### Results for crystals that contain mercury: effective electron mass, effective hole mass and minimum direct gap

For 15 crystals that contain mercury, the effective electron mass, effective hole mass and minimum direct gap were calculated with PBE using VASP 6.6.1. The results are given in the table below.

```
crystal        structure  electron mass (mₑ)  hole mass (mₑ)  minimum direct gap (eV)
BeCdHgTe3           P3m1               0.047           0.112                    0.365
HgPbS2              P3m1               0.178           0.738                    0.795
MgHgS2             P-4m2               0.151           0.360                    1.078
HgPb3Se2S2            Cm               0.336           0.523                    1.147
K6HgTe4           P6_3mc               0.285           0.771                    1.320
ZnCdHg2S4             Cm               0.049           0.131                    0.307
Ca2CdHgS4           P3m1               0.152           0.369                    0.876
Mg2ZnCd4HgTe8       Imm2               0.060           0.157                    0.610
Zn2CdHgTe4            Cm               0.035           0.110                    0.304
ZnHgS2              P3m1               0.062           0.170                    0.374
In2HgS4            P-42m               0.158           0.456                    1.056
CaMg2HgS4            R3m               0.413           0.639                    1.620
MgZn3HgSe5           R3m               0.060           0.188                    0.308
Cd3HgSe2S2            Cm               0.044           0.165                    0.297
Mg2Cd3Hg3Se8        P222               0.046           0.131                    0.356
```

The minimum direct gap ranged from 0.297 eV for Cd3HgSe2S2 to 1.620 eV for CaMg2HgS4. On the whole, the minimum direct gap and the effective electron mass rose together: crystals whose minimum direct gap was larger mostly also had a larger effective electron mass. For MgHgS2 and HgPbS2, the relation was reversed: MgHgS2 had the larger minimum direct gap (1.078 eV, compared with 0.795 eV), yet its effective electron mass (0.151 mₑ) was smaller than that of HgPbS2 (0.178 mₑ). BeCdHgTe3 and MgZn3HgSe5 also ran counter to the tendency, in that BeCdHgTe3 had a larger minimum direct gap than MgZn3HgSe5 (0.365 eV and 0.308 eV, respectively) but an effective electron mass that was smaller (0.047 mₑ compared with 0.060 mₑ). A mean minimum direct gap of 0.445 eV was found for the 7 crystals that contain cadmium, against 0.962 eV for the others.